I calculated the formation energies of 13 crystals of three elements with PBE, using CP2K, and put the results in the table below. I didn't compute the mean atomic mass. It is simply worked out from the formula.

```
crystal             formation energy (eV/atom)  mean atomic mass (u)
Al2TeO6 (P4_2/mnm)                       -2.03                  30.8
AlGa4N5 (Imm2)                           -0.64                  37.6
ZrPdSi2 (P4/mmm)                         -0.54                  63.5
YIn2N3 (P-3m1)                           -0.40                  60.1
LaAlRu (Imma)                            -0.38                  89.0
NbAu3Se4 (P-43m)                         -0.36                 125.0
Ni4GeS8 (F-43m)                          -0.24                  43.4
Al2SbP (R-3m)                            -0.15                  51.7
KLaAl8 (C2/m)                            -0.15                  39.4
TiMoH (Cm)                               -0.13                  48.3
TaNiH (Amm2)                             -0.02                  80.2
ZrGeH2 (Pmm2)                             0.05                  41.5
MoTe2S9 (Cmmm)                            0.31                  53.3
```

For these entries the formation energy and the mean atomic mass look unrelated, at least without a clear trend one way or the other. Averaged over the 5 crystals that contain aluminium, the formation energy is -0.67 eV/atom. For the rest it is -0.17 eV/atom.